**Table of mean nearest-neighbour distance and formation energy for crystals of four elements**

For 18 crystals of four elements, we worked out the mean nearest-neighbour distance and formation energy. The method was PBEsol, and the program was Quantum ESPRESSO. The table shows the values. Unlike the other columns, the mean atomic mass is not calculated. It is taken from the formula.

\begin{tabular}{lrrr}
\hline
crystal & mean nearest-neighbour distance (Å) & mean atomic mass (u) & formation energy (eV/atom) \\
\hline
Hf2ZnHgO6 (R32) & 2.030 & 71.9 & -2.467 \\
Sr3Co2Br2O5 (I4/mmm) & 2.253 & 51.7 & -1.984 \\
Ga3In3WO12 (R3) & 1.947 & 48.9 & -1.825 \\
ScPb2BiO6 (P4/mmm) & 2.198 & 76.4 & -1.570 \\
Ti3Nb2WN6 (Cmmm) & 2.136 & 49.8 & -1.388 \\
Cs2GePbBr6 (Fm-3m) & 3.007 & 102.5 & -1.342 \\
GaIn2Cu3O6 (P-3m1) & 1.901 & 48.8 & -1.207 \\
AlAgPt3O8 (R3m) & 1.997 & 65.2 & -0.833 \\
LiMg4B3N6 (Im-3m) & 1.667 & 15.8 & -0.822 \\
Al2WMoN4 (P3m1) & 1.898 & 48.7 & -0.746 \\
TiNbAlC (P-3m1) & 2.313 & 44.9 & -0.683 \\
La2Zn3Ni4Ge3 (P6/mmm) & 2.590 & 77.2 & -0.442 \\
TiNb2VSi4 (Pmm2) & 2.557 & 49.6 & -0.439 \\
CrCoAsP (P3m1) & 2.286 & 54.2 & -0.369 \\
HgSnPbS3 (P3m1) & 2.821 & 103.8 & -0.356 \\
CdHgTeSe (R3m) & 2.686 & 129.9 & -0.302 \\
Co3Ge2SeS (R3m) & 2.255 & 61.9 & -0.253 \\
Na2Cd2TeC (Pmm2) & 2.541 & 68.4 & 0.258 \\
\hline
\end{tabular}

In the table, the mean nearest-neighbour distance ranges from 1.667 Å for LiMg4B3N6 to 3.007 Å for Cs2GePbBr6. So Cs2GePbBr6 has the largest mean nearest-neighbour distance and LiMg4B3N6 the smallest mean nearest-neighbour distance. Crystals with a higher mean atomic mass mostly have a larger mean nearest-neighbour distance as well. This is a trend, not a strict rule. The trend does not hold for Hf2ZnHgO6 and TiNb2VSi4. Hf2ZnHgO6 has a mean atomic mass of 71.9 u and TiNb2VSi4 one of 49.6 u. Still, the mean nearest-neighbour distance of Hf2ZnHgO6 is smaller: 2.030 Å against 2.557 Å. Ga3In3WO12 and TiNb2VSi4 have almost the same mean atomic mass, 48.9 u and 49.6 u. But their mean nearest-neighbour distance is clearly different: 1.947 Å for Ga3In3WO12 and 2.557 Å for TiNb2VSi4.

Not all of these crystals may be possible to make. Calculations like these cannot tell. Some exist only on paper.